## Crystals of three elements compared by mean nearest-neighbour distance and bulk modulus

Calculated values only: mean nearest-neighbour distance and bulk modulus of 12 crystals of three elements, obtained with VASP 6.6.1 at the PBEsol level. The column for mean atomic mass is taken from the formula of each crystal.

| crystal | structure | mean nearest-neighbour distance (Å) | mean atomic mass (u) | bulk modulus (GPa) |
|---|---|---|---|---|
| MnFe2Co | P3m1 | 2.380 | 56.39 | 313.54 |
| B4PN3 | Pm | 1.623 | 14.53 | 287.62 |
| NbAlCo2 | P4/mmm | 2.495 | 59.44 | 210.86 |
| TaNbP2 | Pmm2 | 2.514 | 83.95 | 210.72 |
| CaRuO3 | cubic perovskite | 2.095 | 37.83 | 178.83 |
| NiPdSi2 | Pmn2_1 | 2.334 | 55.32 | 176.14 |
| CdFe2O4 | I4_1/amd | 2.016 | 41.16 | 152.74 |
| Y2ZnS4 | spinel | 2.467 | 53.06 | 72.92 |
| La3InN | Pm-3m | 2.742 | 109.11 | 71.99 |
| InCuTe2 | I-42d | 2.620 | 108.39 | 50.84 |
| SrLiP | P6_3/mmc | 2.737 | 41.84 | 47.91 |
| NaAgBr2 | P4/mmm | 2.882 | 72.67 | 35.83 |

Broadly, where the mean atomic mass is higher, the mean nearest-neighbour distance is larger too. MnFe2Co and SrLiP go against this: MnFe2Co has the higher mean atomic mass (56.39 u against 41.84 u), yet its mean nearest-neighbour distance is smaller, 2.380 Å against 2.737 Å. Of all entries, NaAgBr2 has the largest mean nearest-neighbour distance (2.882 Å) and B4PN3 the smallest (1.623 Å). For CdFe2O4 the mean atomic mass is 41.16 u and for SrLiP it is 41.84 u, nearly equal. The mean nearest-neighbour distance, however, is 2.016 Å for CdFe2O4 and 2.737 Å for SrLiP.